For 17 point defects in crystals that contain fluorine, the distance to the site's neighbours and gap between filled and empty levels are given in the following table. The values were obtained from calculations with PBE in VASP.

| crystal | crystal structure | defect | mean distance to neighbours (Å) | gap between filled and empty levels (eV) |
|---|---|---|---|---|
| CsCdF3 | R-3m | Ba-doped, +3% biaxial strain in the (111) plane, cell of 40 atoms | 3.024 | 0.00 |
| KNaTiF6 | F-43m | Rb-doped, cell of 36 atoms | 3.021 | 4.76 |
| CsHF2 | I4/mcm | K-doped, cell of 32 atoms | 2.944 | 6.54 |
| BaCaF4 | R-3m | Na-doped, cell of 24 atoms | 2.609 | 0.00 |
| CaF2 | Pnma | Bi-doped, cell of 24 atoms | 2.570 | 0.85 |
| LuF3 | P-3m1 | Ba-doped, cell of 36 atoms | 2.564 | 0.00 |
| SrClF | P4/nmm | Pb-doped, cell of 24 atoms | 2.563 | 5.33 |
| Na3Ag2F5 | Immm | 20% O | 2.367 | 0.00 |
| MgHgF4 | Cmmm | S-doped, −0.8% biaxial strain in the (100) plane, cell of 24 atoms | 2.356 | 0.35 |
| CdPbF4 | R-3m | 25% Ga | 2.341 | 0.00 |
| MgF2 | rutile | Sb-doped, +1.5% biaxial strain in the (001) plane, cell of 24 atoms | 2.339 | 0.78 |
| CsHgF3 | cubic perovskite | Ca-doped, cell of 35 atoms | 2.276 | 1.21 |
| Sc2H3F3 | R32 | S-doped, cell of 32 atoms | 2.183 | 0.40 |
| SnF2 | P4_12_12 | Ge-doped, cell of 24 atoms | 2.084 | 3.34 |
| CaSnF6 | R-3 | Ga-doped, cell of 32 atoms | 1.919 | 0.00 |
| RhF3 | R-3c | 4.17% O | 1.880 | 0.45 |
| MgZnF4 | Cmmm | Al-doped, cell of 24 atoms | 1.865 | 0.00 |

If the gap between filled and empty levels and the distance to the site's neighbours of the crystals are compared, no clear pattern is found.